### Point defects in crystals that contain tantalum: outward shift of the neighbours and defect formation energy

This section reports outward shift of the neighbours and defect formation energy of 7 point defects in crystals that contain tantalum, computed with rev-vdW-DF2 in CP2K.

| crystal | crystal structure | defect | mean outward shift of neighbours (Å) | defect formation energy (eV) |
|---|---|---|---|---|
| Ta2ReWS8 | Pmm2 | Ta vacancy (site 2 of 2), cell of 23 atoms | −0.036 | 7.2 |
| TaS2 | P6_3/mmc | Ta vacancy, cell of 23 atoms | 0.055 | 5.5 |
| TaWS4 | P-6m2 | Ta vacancy, cell of 23 atoms | 0.031 | 5.4 |
| TaMoS4 | P-6m2 | Mo-on-S antisite (next to 3 Mo), cell of 24 atoms | −0.163 | 4.2 |
| TaMoSe2S2 | P-6m2 | S vacancy, cell of 23 atoms | 0.173 | 3.3 |
| TaWTe4 | P-6m2 | Ta vacancy, cell of 23 atoms | 0.029 | 2.0 |
| TaWSe2S2 | P-6m2 | W-on-Ta antisite, cell of 24 atoms | −0.027 | 0.7 |

In these data the defect formation energy is not a useful indicator of the outward shift of the neighbours. Of the crystals listed, the S vacancy in TaMoSe2S2 has the largest outward shift of the neighbours, at 0.173 Å, and the Mo-on-S antisite in TaMoS4 the smallest, at −0.163 Å.